## Elastic constant C33 and Poisson's ratio for a set of crystals of space group P-4m2

Calculations with PET-OMat-S in UPET gave the elastic constant C33 and Poisson's ratio of 12 crystals of space group P-4m2, which are listed in the table.

| crystal | C33 (GPa) | Poisson's ratio |
|---|---|---|
| KLiSnN2 | 78.39 | 0.320 |
| Al2AsP | 112.69 | 0.258 |
| TiNbAl3Co3 | 201.42 | 0.332 |
| Mn4Co2SiGe | 286.16 | 0.281 |
| Li12ReMoN8 | 149.08 | 0.161 |
| Co2Ni3Cu3 | 239.68 | 0.320 |
| Hf3WO8 | 302.65 | 0.280 |
| In2AsP | 77.42 | 0.270 |
| Ga2AsP | 106.58 | 0.234 |
| Si7C | 175.51 | 0.234 |
| MnCo2Ni4Pd | 202.67 | 0.280 |
| CdCuO2 | 81.82 | 0.371 |

No clear connection between the Poisson's ratio and the elastic constant C33 appeared in these data. Of all entries, CdCuO2 had the highest Poisson's ratio, at 0.371, and Li12ReMoN8 the lowest, at 0.161. Along Al2AsP 0.258, Ga2AsP 0.234, In2AsP 0.270, one element moved down its group while the others stayed the same, and the Poisson's ratio did not move steadily either way.